The table lists the mean nearest-neighbour distance, density and formation energy of 9 crystals that contain aluminium, calculated with PBE in VASP 6.6.1. The list may include crystals that cannot be made. Such calculations do not decide this, and some entries exist only on paper.

```json
[
  {"crystal": "Zr10Al3Sb3 (P-62m)", "mean nearest-neighbour distance (Å)": 2.8589, "density (g/cm³)": 6.474, "formation energy (eV/atom)": -0.58},
  {"crystal": "Gd2Al4Ga4Co (P4/mmm)", "mean nearest-neighbour distance (Å)": 2.7554, "density (g/cm³)": 6.251, "formation energy (eV/atom)": -0.43},
  {"crystal": "Al5Co2Cu3 (P4/mmm)", "mean nearest-neighbour distance (Å)": 2.5208, "density (g/cm³)": 5.805, "formation energy (eV/atom)": -0.35},
  {"crystal": "LaAl2Ga2 (I4/mmm)", "mean nearest-neighbour distance (Å)": 2.7355, "density (g/cm³)": 5.355, "formation energy (eV/atom)": -0.49},
  {"crystal": "AlGa5Sb5P (Cm)", "mean nearest-neighbour distance (Å)": 2.5875, "density (g/cm³)": 4.951, "formation energy (eV/atom)": -0.18},
  {"crystal": "Al3Ga3Sb2As4 (Pc)", "mean nearest-neighbour distance (Å)": 2.5154, "density (g/cm³)": 4.469, "formation energy (eV/atom)": -0.30},
  {"crystal": "Al3Co (Cu3Au type)", "mean nearest-neighbour distance (Å)": 2.6827, "density (g/cm³)": 4.253, "formation energy (eV/atom)": -0.22},
  {"crystal": "Al4TeSe2S (Cm)", "mean nearest-neighbour distance (Å)": 2.5100, "density (g/cm³)": 3.511, "formation energy (eV/atom)": -0.41},
  {"crystal": "MgAl2O4 (spinel)", "mean nearest-neighbour distance (Å)": 1.9405, "density (g/cm³)": 3.471, "formation energy (eV/atom)": -2.99}
]
```

As a rule, a larger mean nearest-neighbour distance goes with a higher density, though not in every case. The tendency fails for Al3Co and Al5Co2Cu3. Although Al3Co has the larger mean nearest-neighbour distance (2.6827 Å against 2.5208 Å), its density is lower (4.253 g/cm³ against 5.805 g/cm³). Mean nearest-neighbour distance ranges from 1.9405 Å for MgAl2O4 to 2.8589 Å for Zr10Al3Sb3. Al5Co2Cu3 and Al3Ga3Sb2As4 have nearly the same mean nearest-neighbour distance (2.5208 Å and 2.5154 Å) but clearly different density (5.805 g/cm³ and 4.469 g/cm³).